Calculated volume per atom and band gap for crystals that contain lanthanum

Each row is one of 11 crystals that contain lanthanum. The columns hold the volume per atom and band gap. We calculated them in SIESTA 5.4.2 with WC.

```
crystal     structure  volume per atom (Å³)  band gap (eV)
LaClO          P4/nmm                 19.06           4.02
LaNbO4         I4_1/a                 13.88           3.97
LaCl3          P6_3/m                 26.12           3.85
LaTaO4           P2/c                 13.63           3.81
LaScAl2O6        P3m1                 11.21           2.96
LaCuSO         P4/nmm                 16.40           1.68
La2GePbO6      P4/mmm                 14.50           0.00
LaNbPb2O6      P4/mmm                 15.97           0.00
LaRh3B          Pm-3m                 15.31           0.00
LaYBe3As4       P-6m2                 22.34           0.00
LaSn3      Cu3Au type                 26.97           0.00
```

In this table, the band gap and the volume per atom show no clear relation.